## Point defects in crystals that contain iron: maximum atomic spin moment and density of states near the Fermi level

Each of the 12 point defects in crystals that contain iron below appears with its maximum atomic spin moment and density of states near the Fermi level, computed with PBE in GPAW 26.7.0.

| crystal | crystal structure | defect | max. spin moment of an atom (μB) | DOS within 0.4 eV of the Fermi level (states/eV per atom) |
|---|---|---|---|---|
| Li4Fe3MoP4 | Amm2 | Li vacancy (next to 3 Fe, 4 Li, 1 Mo and 5 P), cell of 23 atoms | 1.5 | 0.535 |
| TiFeB2 | Pmn2_1 | B vacancy (9-fold site), cell of 31 atoms | 1.4 | 0.590 |
| FeNiP | P-62m | Fe-on-Ni antisite, cell of 27 atoms | 1.7 | 0.705 |
| FeGe | P6/mmm | C interstitial, cell of 37 atoms | 1.8 | 0.721 |
| NaFeAs | P4/nmm | W-doped, cell of 24 atoms | 1.9 | 0.729 |
| Fe2Co2NiPt | P4mm | Ni vacancy, cell of 23 atoms | 2.9 | 0.823 |
| FeCoB | Fmmm | 25% C | 2.1 | 0.872 |
| Fe3Ni4Pd2Pt3 | Pmm2 | 25% Mn | 3.4 | 0.951 |
| Fe | bcc | Cu-doped, cell of 32 atoms | 2.3 | 0.953 |
| FeSe | NiAs type | Sb-doped, cell of 32 atoms | 2.4 | 1.104 |
| TiFe2 | P6_3/mmc | 8.33% Mn | 3.1 | 1.104 |
| Zr2FeCo3 | R-3m | 12.5% Na | 2.1 | 1.119 |

In general, a higher density of states near the Fermi level goes with a larger maximum atomic spin moment in this table, though not in every case. For Zr2FeCo3 with 12.5% Na and Fe3Ni4Pd2Pt3 with 25% Mn, the tendency is reversed. Although Zr2FeCo3 with 12.5% Na has the higher density of states near the Fermi level (1.119 states/eV per atom against 0.951 states/eV per atom), its maximum atomic spin moment of 2.1 μB is smaller than that of Fe3Ni4Pd2Pt3 with 25% Mn, 3.4 μB.

Although the density of states near the Fermi level of Fe3Ni4Pd2Pt3 with 25% Mn (0.951 states/eV per atom) is close to that of Cu-doped Fe (0.953 states/eV per atom), their maximum atomic spin moment differs clearly, at 3.4 μB and 2.3 μB. Among these crystals, the highest density of states near the Fermi level belongs to Zr2FeCo3 with 12.5% Na, at 1.119 states/eV per atom, and the lowest to the Li vacancy in Li4Fe3MoP4, at 0.535 states/eV per atom.